# Calculated mean nearest-neighbour distance, density and band gap for crystals of space group P3m1

I ran r2SCAN+D3(BJ) calculations in the unnamed plane-wave code on 19 crystals of space group P3m1, and the table below collects their mean nearest-neighbour distance, density and band gap. I took the mean atomic mass from the formula, not from the calculations.

```
crystal      mean nearest-neighbour distance (Å)  mean atomic mass (u)  density (g/cm³)  band gap (eV)
Y2Bi2AsCl                                  2.960                117.69            6.557           0.00
Lu2Bi2AsCl                                 2.923                146.38            8.593           0.00
ScSbTe3                                    2.840                109.90            5.154           0.89
Ga5SbTe7Se2                                2.754                101.43            6.312           0.00
Sn2Se3S                                    2.724                 84.40            5.747           0.00
W2Te3Se                                    2.661                138.24            9.508           0.82
In4TeSeS2                                  2.637                 91.25            5.154           0.62
Ga3InTe4                                   2.614                104.30            5.468           0.70
TiMoTe2Se2                                 2.610                 92.83            6.466           0.00
PdTeSe                                     2.609                104.33            7.924           0.00
Ga4Te3Se                                   2.520                 92.58            5.307           0.76
AlGaIn2Se3S                                2.517                 74.41            4.734           1.39
WMoSe3S                                    2.487                 91.46            7.667           0.78
PdSeS                                      2.449                 72.48            6.544           0.00
WMoSe2S2                                   2.446                 83.64            7.261           0.96
ZnHgSeS                                    2.438                 94.25            6.585           0.28
In2CS                                      2.271                 68.43            5.496           0.00
GaAlN2                                     1.900                 31.18            4.795           3.46
Sc3B5N8                                    1.756                 18.81            3.113           0.00
```

Crystals with a larger mean nearest-neighbour distance mostly have a higher mean atomic mass as well, though not in every case. I note an exception in Sn2Se3S and PdTeSe. The mean nearest-neighbour distance is 2.724 Å for Sn2Se3S and 2.609 Å for PdTeSe, and the mean atomic mass is 84.40 u and 104.33 u, so the mean atomic mass of Sn2Se3S is lower. A second exception: In4TeSeS2 has the larger mean nearest-neighbour distance (2.637 Å against 2.438 Å for ZnHgSeS), yet its mean atomic mass is lower (91.25 u against 94.25 u). Y2Bi2AsCl has the largest mean nearest-neighbour distance here (2.960 Å), while Sc3B5N8 has the smallest (1.756 Å).